Crystals of space group R-3m: elastic constant C13, formation energy, density and shear modulus

Calculations with vdW-DF-cx in SIESTA 5.4.2 gave the elastic constant C13, formation energy, density and shear modulus shown here for 9 crystals of space group R-3m.

| crystal | C13 (GPa) | formation energy (eV/atom) | density (g/cm³) | shear modulus (GPa) |
|---|---|---|---|---|
| HgPbTe2 | 42 | -0.250 | 8.94 | 14.78 |
| NiCl2 | 11 | -0.844 | 3.72 | 17.05 |
| GaS | 11 | -0.780 | 3.85 | 22.21 |
| Sb2Se3 | 22 | -0.297 | 5.86 | 24.44 |
| Sb2S3 | 23 | -0.406 | 4.69 | 27.21 |
| Sb2Te3 | 35 | -0.137 | 6.35 | 27.46 |
| MgZnSe2 | 40 | -0.904 | 5.13 | 36.49 |
| MgCdSe2 | 46 | -0.935 | 5.58 | 38.41 |
| ScInN2 | 99 | -1.218 | 6.44 | 109.70 |

Where the elastic constant C13 is higher, the density is mostly higher as well. The tendency does not hold in every case. Compare MgZnSe2 and Sb2Se3: the former has the higher elastic constant C13 (40 GPa against 22 GPa), but its density is lower (5.13 g/cm³ against 5.86 g/cm³).